For 13 films with (10-10) faces that contain tellurium I calculated the band gap and electron affinity with HSE06@PBE, using GPAW, and the following table sets out the results. For the structures I relied on a prior relaxation with PBEsol, a separate method from the one behind these numbers.

```
crystal,crystal structure,film,band gap (eV),electron affinity (eV)
Sn3Te2Se(10-10),P-3m1,15.1 Å,0.27,4.0
Zn2TeS(10-10),–,"7 Å, S at the surface",2.75,3.7
Cd3Te2Se(10-10),–,"12 Å, Se at the surface",1.86,4.1
Cd3TeSe2(10-10),–,"11 Å, Te at the surface",1.46,4.1
Zn3Te2Se(10-10),–,"11 Å, Se at the surface",2.42,3.5
Cd3Te2S(10-10),–,"12 Å, S at the surface",1.78,4.2
Zn3Te2S(10-10),–,"11 Å, S at the surface",2.28,3.6
Zn4TeSe3(10-10),–,"14 Å, Te at the surface",1.87,3.5
CdTe(10-10),P3_121,5.2 Å,1.33,4.4
ZnTe(10-10),–,"11 Å, Te at the surface",2.56,3.1
Zn2TeSe(10-10),–,"7 Å, Se at the surface",2.76,3.5
MgTe(10-10),P6_3mc,7.9 Å,2.84,3.3
HgTe(10-10),P3_121,14.3 Å,0.82,4.4
```

Of the crystals in the table, 6 contain zinc. Their mean electron affinity is 3.5 eV, against 4.1 eV for the remaining ones. If I compare two crystals from the table, the one with the larger electron affinity more often than not has the smaller band gap. I would point to Zn2TeS(10-10) and Zn4TeSe3(10-10) as a case that goes against this. Although Zn2TeS(10-10) has the larger electron affinity (3.7 eV, compared with 3.5 eV), its band gap (2.75 eV) is larger than that of Zn4TeSe3(10-10) (1.87 eV).